All entries in the table come from PBE calculations in VASP and give the density and formation energy of 12 crystals that contain indium.

| crystal | structure | density (g/cm³) | formation energy (eV/atom) |
|---|---|---|---|
| InB3O6 | C2 | 3.24 | -2.2121 |
| Ca2In2SbAs | P4mm | 4.68 | -0.5352 |
| AlGa2InAs4 | Cm | 4.81 | -0.3271 |
| ScGa2InN4 | Pmmm | 6.57 | -0.2973 |
| Al2In4As5N | Cm | 5.05 | -0.2593 |
| AlGaIn2AsN3 | Pm | 5.70 | -0.2255 |
| InNi3Sn3 | Cm | 8.35 | -0.1976 |
| ZnIn6SiN8 | P3m1 | 6.36 | -0.0475 |
| In2PN | Pmc2_1 | 5.49 | 0.0249 |
| InCuAg4Sn2 | Pm | 8.74 | 0.0350 |
| In2Sn5 | C2/m | 6.95 | 0.0391 |
| GaIn10Ge | C2 | 6.80 | 0.0561 |

The density is usually higher where the formation energy is higher. The trend does not hold for In2PN and ScGa2InN4, among others: In2PN has the higher formation energy of the two (0.0249 eV/atom against -0.2973 eV/atom) but a lower density (5.49 g/cm³ against 6.57 g/cm³). The same kind of exception is seen for GaIn10Ge relative to InNi3Sn3. The formation energy of GaIn10Ge is higher at 0.0561 eV/atom versus -0.1976 eV/atom, yet its density of 6.80 g/cm³ is lower than the 8.35 g/cm³ found for InNi3Sn3. Densities obtained with PBE are usually slightly low, because the volumes come out slightly larger than measured. Whether each of these crystals can actually be made is not settled by such calculations, and some are known only in theory.